## Table of effective electron mass, effective hole mass and band gap for crystals that contain tellurium

Using Quantum ESPRESSO and LDA, we calculated the effective electron mass, effective hole mass and band gap for 6 crystals that contain tellurium, and the table shows the results. The atomic positions and cell shapes come from an earlier relaxation with rev-vdW-DF2. LDA typically underestimates band gaps compared with measurements.

\begin{tabular}{lrrr}
\hline
crystal & electron mass (mₑ) & hole mass (mₑ) & band gap (eV) \\
\hline
Ge2BiSbTe5 (P3m1) & 0.109 & 0.1 & 0.37 \\
Y2Ge2Te5 (P-3m1) & 0.166 & 0.6 & 0.84 \\
Ge4TeSe2S (Pm) & 0.255 & 0.3 & 0.50 \\
Mo4Te3Se4S (Pm) & 0.564 & 1.3 & 0.60 \\
MoTeSe (P-3m1) & 0.576 & 1.2 & 0.39 \\
Mo2TeSe2S (P3m1) & 0.689 & 1.0 & 0.56 \\
\hline
\end{tabular}

No crystal in the table exceeds the effective electron mass of Mo2TeSe2S, at 0.689 mₑ, and none falls below that of Ge2BiSbTe5, at 0.109 mₑ. Here effective electron mass and effective hole mass go hand in hand. Where the effective electron mass is larger, the effective hole mass is usually larger too. Not every crystal fits. Mo2TeSe2S has an effective electron mass of 0.689 mₑ and Mo4Te3Se4S one of 0.564 mₑ, so the effective electron mass of Mo2TeSe2S is larger. Yet the effective hole mass of Mo2TeSe2S is smaller: 1.0 mₑ against 1.3 mₑ.